The electron affinity, minimum direct gap and ionisation energy of 14 films that contain gallium were computed with SCAN. VASP 6.6.1 was used for all runs, and the table shows the results. Relaxation of the structures was done earlier, with PBE.

```
crystal            crystal structure                     film  electron affinity (eV)  minimum direct gap (eV)  ionisation energy (eV)
AlGa2As2P(010)                  Imm2                    6.0 Å                   4.891                      1.0                   5.393
AlGa2Sb2As(100)                 Imm2                    6.4 Å                   4.724                      0.5                   4.869
Ga2Ge2O7(001)                   C2/c                   13.9 Å                   4.624                      3.1                   7.756
GaPSe4(100)                      I-4                   12.0 Å                   4.532                      1.7                   6.129
GaIn4As5(100)                   Imm2                    6.5 Å                   4.423                      0.9                   5.123
YSc3Ga2In3N9(010)                  –   7 Å, Ga at the surface                   4.215                      0.7                   4.834
AlGa3O6(100)                       –  12 Å, Al at the surface                   4.211                      2.9                   7.099
GaN(10-10)                  wurtzite                   11.2 Å                   4.210                      1.7                   5.930
AlGaInAs3(11-20)                P3m1                   10.4 Å                   4.125                      1.2                   5.238
Ga5Sb2As3(010)                    Cm                    8.4 Å                   3.969                      1.1                   4.939
GaInSb2(11-20)                  P3m1                    9.1 Å                   3.909                      1.0                   4.906
AlGa2AsPN(010)                     –   7 Å, As at the surface                   3.641                      2.1                   5.682
MgAlGaO4(11-20)                  R3m                    4.8 Å                   3.599                      3.2                   6.800
CsGaS2(001)                     C2/c                   13.8 Å                   2.470                      3.0                   5.475
```

Crystals with a higher ionisation energy mostly have a larger minimum direct gap as well. Compare GaPSe4(100) with CsGaS2(001). The ionisation energy is 6.129 eV for GaPSe4(100) and 5.475 eV for CsGaS2(001). The minimum direct gap is 1.7 eV for GaPSe4(100) and 3.0 eV for CsGaS2(001), so it is smaller for the crystal with the higher ionisation energy.